# Calculated density, volume per atom, formation energy and lattice parameter c of crystals of the WC type

Calculated with SevenNet-l3i5 in SevenNet, the density, volume per atom, formation energy and lattice parameter c of 12 crystals of the WC type are set out below.

| crystal | density (g/cm³) | volume per atom (Å³) | formation energy (eV/atom) | c (Å) |
|---|---|---|---|---|
| MoP | 7.2 | 14.6 | −0.7053 | 3.19 |
| FeNi | 8.5 | 11.2 | −0.0358 | 4.12 |
| RuMo | 11.0 | 14.9 | 0.0430 | 4.46 |
| NbP | 6.4 | 16.1 | −1.0367 | 3.38 |
| VN | 6.2 | 8.6 | −1.1950 | 2.65 |
| LuY | 7.0 | 31.2 | 0.0072 | 5.58 |
| TiAl | 3.7 | 16.6 | −0.2895 | 4.68 |
| TiS | 4.5 | 14.9 | −1.5031 | 3.22 |
| CoPt | 15.4 | 13.7 | −0.0416 | 4.31 |
| AlAg | 6.6 | 16.9 | −0.0527 | 4.34 |
| NbN | 8.0 | 11.1 | −1.1080 | 2.90 |
| AlRh | 7.4 | 14.5 | −0.8659 | 3.81 |

The volume per atom ranges from 8.6 Å³ for VN to 31.2 Å³ for LuY. On the whole, a larger volume per atom goes with a larger lattice parameter c. The tendency does not hold for TiS and CoPt. Here the crystal with the larger volume per atom, TiS (14.9 Å³ against 13.7 Å³), has the smaller lattice parameter c (3.22 Å against 4.31 Å). The comparison of MoP with FeNi gives a further exception. The volume per atom is 14.6 Å³ for MoP and 11.2 Å³ for FeNi, so MoP has the larger volume per atom, yet its lattice parameter c of 3.19 Å is smaller than the value of 4.12 Å for FeNi. FeNi and NbN have nearly the same volume per atom (11.2 Å³ and 11.1 Å³) but clearly different lattice parameters c (4.12 Å and 2.90 Å).